Computed Debye temperature and bulk modulus of crystals of four elements

We calculated Debye temperature and bulk modulus for 11 crystals of four elements. The method was PET-MAD-S 1.6. The program was UPET. The results are listed below.

| crystal | structure | elastic Debye temperature (K) | bulk modulus (GPa) |
|---|---|---|---|
| Zn4Te2SeS | Cm | 256.45 | 55.3 |
| Zr3Hf3C4N2 | P321 | 533.78 | 218.6 |
| Na2CuSbI6 | P4/m | 123.76 | 24.2 |
| AlGaIn4As6 | P3m1 | 264.32 | 59.1 |
| Hf2WMoSi4 | Pmm2 | 369.66 | 163.0 |
| In3BAs2P2 | Cm | 272.99 | 69.6 |
| Al2Ga3Sb2As3 | Imm2 | 306.91 | 58.8 |
| ZnGeCS | Pmm2 | 473.26 | 106.4 |
| Zn3CdSeS3 | Amm2 | 285.43 | 65.9 |
| Zr2VCN2 | P3m1 | 691.81 | 230.6 |
| Al2GaSbP2 | P3m1 | 375.33 | 68.5 |

Crystals with a higher Debye temperature mostly have a higher bulk modulus as well. Al2Ga3Sb2As3 and In3BAs2P2 are one exception to this. The Debye temperature of Al2Ga3Sb2As3 is higher (306.91 K against 272.99 K). Its bulk modulus is lower (58.8 GPa against 69.6 GPa). The Debye temperature ranges from 123.76 K for Na2CuSbI6 to 691.81 K for Zr2VCN2.